The table lists 16 crystals of space group I-42m that contain sulfur together with their minimum optical phonon frequency and Debye temperature, calculated with PBEsol in VASP.

| crystal | min. optical phonon at Γ (cm⁻¹) | elastic Debye temperature (K) |
|---|---|---|
| TiAg4S4 | 16.63 | 195.1 |
| HfBeAg2S4 | 37.45 | 177.2 |
| LiAg2PS4 | 38.00 | 236.7 |
| HfCu2HgS4 | 39.74 | 192.6 |
| ScGaAg2S4 | 43.16 | 191.1 |
| BeAg2PbS4 | 45.05 | 214.8 |
| BeAg2SnS4 | 50.42 | 264.4 |
| BeAg2GeS4 | 51.92 | 300.5 |
| AlGaAg2S4 | 55.10 | 272.7 |
| GaTlCu2S4 | 59.33 | 278.9 |
| Li2CdSnS4 | 70.44 | 253.3 |
| Mg2AlCuS4 | 86.91 | 360.7 |
| Zn2AlCuS4 | 87.20 | 378.3 |
| GaCu2BS4 | 97.20 | 431.7 |
| Be2InCuS4 | 106.44 | 413.7 |
| Be2AlCuS4 | 124.99 | 524.0 |

Crystals with a higher minimum optical phonon frequency tend to have a higher Debye temperature as well. An exception is Li2CdSnS4 compared with BeAg2GeS4. Although Li2CdSnS4 has the higher minimum optical phonon frequency, 70.44 cm⁻¹ against 51.92 cm⁻¹, its Debye temperature of 253.3 K is lower than the 300.5 K of BeAg2GeS4. Another case of this kind concerns ScGaAg2S4 and TiAg4S4. Although the minimum optical phonon frequency of ScGaAg2S4 (43.16 cm⁻¹) is higher than that of TiAg4S4 (16.63 cm⁻¹), the Debye temperature of ScGaAg2S4, 191.1 K, is lower than the 195.1 K found for TiAg4S4.

Whether each of these crystals can be synthesized is not decided by such calculations, and some are known only as computed structures.